This table holds the distance to the site's neighbours and change in volume per atom of 8 point defects in crystals that contain vanadium, calculated with HISS in the unnamed plane-wave code.

| crystal | crystal structure | defect | mean distance to neighbours (Å) | change in volume (%) |
|---|---|---|---|---|
| VRh | P4/mmm | Mo-doped, cell of 32 atoms | 2.627 | 1.16 |
| V5S4 | I4/m | I-doped, cell of 27 atoms | 2.636 | 3.08 |
| YVO4 | I4_1/a | Hf-doped, cell of 24 atoms | 1.962 | 3.15 |
| CaVO2 | C2/m | Ti-doped, cell of 32 atoms | 2.223 | 0.44 |
| VPt3 | I4/mmm | 6.67% Au | 2.796 | 0.88 |
| V3Ni | Pm-3n | Mo-doped, cell of 32 atoms | 2.698 | 0.82 |
| Sr3V2O8 | R-3m | P-doped, cell of 52 atoms | 2.216 | 4.11 |
| V3Sn | Pm-3n | 4.17% Mo | 2.854 | 0.39 |

- As a rule in this table, a larger change in volume per atom goes together with a smaller distance to the site's neighbours.
- One pair that does not fit is I-doped V5S4 (change in volume per atom 3.08 %, distance to the site's neighbours 2.636 Å) and Ti-doped CaVO2 (change in volume per atom 0.44 %, distance to the site's neighbours 2.223 Å). The change in volume per atom of I-doped V5S4 is larger, and still its distance to the site's neighbours is larger.
- Taking only the 3 crystals that contain oxygen, I get a mean change in volume per atom of 2.57 %, against 1.27 % for all other entries.
- I get the largest change in volume per atom for P-doped Sr3V2O8, at 4.11 %, and the smallest change in volume per atom for V3Sn with 4.17% Mo, at 0.39 %.